### Computed volume per atom and Poisson's ratio of crystals of space group I-4m2 that contain carbon

Here are volume per atom and Poisson's ratio for 9 crystals of space group I-4m2 that contain carbon. The calculations used MACE-MPA-0 and were carried out in MACE.

| crystal | volume per atom (Å³) | Poisson's ratio |
|---|---|---|
| Si3GeC2 | 13.312 | 0.3023 |
| Ti2Mo2CN | 13.065 | 0.2783 |
| Si2C | 13.028 | 0.2839 |
| TiNbCN | 10.431 | 0.2495 |
| Ta2Mo2CN | 12.695 | 0.3503 |
| Si4SnC5 | 11.558 | 0.2400 |
| Si8Ge3C5 | 13.927 | 0.3235 |
| Si5GeC4 | 12.161 | 0.2813 |
| HfSi4Ge2C3 | 15.117 | 0.3745 |

Where the volume per atom is larger, the Poisson's ratio is usually higher too. Compare Si3GeC2 with Ta2Mo2CN. The volume per atom of Si3GeC2, 13.312 Å³, is larger than the 12.695 Å³ of Ta2Mo2CN. The Poisson's ratio of Si3GeC2, 0.3023, is lower than the 0.3503 of Ta2Mo2CN. This goes against the tendency.